# Crystals of space group R3m that contain bromine: bulk modulus, minimum optical phonon frequency, band gap and maximum zone-centre phonon frequency without LO shift

For 6 crystals of space group R3m that contain bromine, the table lists bulk modulus, minimum optical phonon frequency, band gap and maximum zone-centre phonon frequency without LO shift as calculated at the LDA level in CP2K 2026.2.

| crystal | bulk modulus (GPa) | min. optical phonon at Γ (cm⁻¹) | band gap (eV) | max. phonon at Γ, no LO shift (cm⁻¹) |
|---|---|---|---|---|
| RbKIBr | 16.86 | 66 | 3.7 | 133.93 |
| Hg2AsBr | 36.38 | 17 | 0.0 | 198.55 |
| MoAsBr | 60.78 | 149 | 0.3 | 311.15 |
| In2PBr | 26.03 | 25 | 1.1 | 340.91 |
| Zn2PBr | 42.86 | 49 | 0.0 | 363.14 |
| Ga2PBr | 30.35 | 41 | 1.0 | 396.78 |

As a rule, a higher bulk modulus goes with a smaller band gap here, with some exceptions. MoAsBr goes against this. Its bulk modulus is higher than that of Hg2AsBr (60.78 GPa against 36.38 GPa), yet its band gap is larger (0.3 eV against 0.0 eV).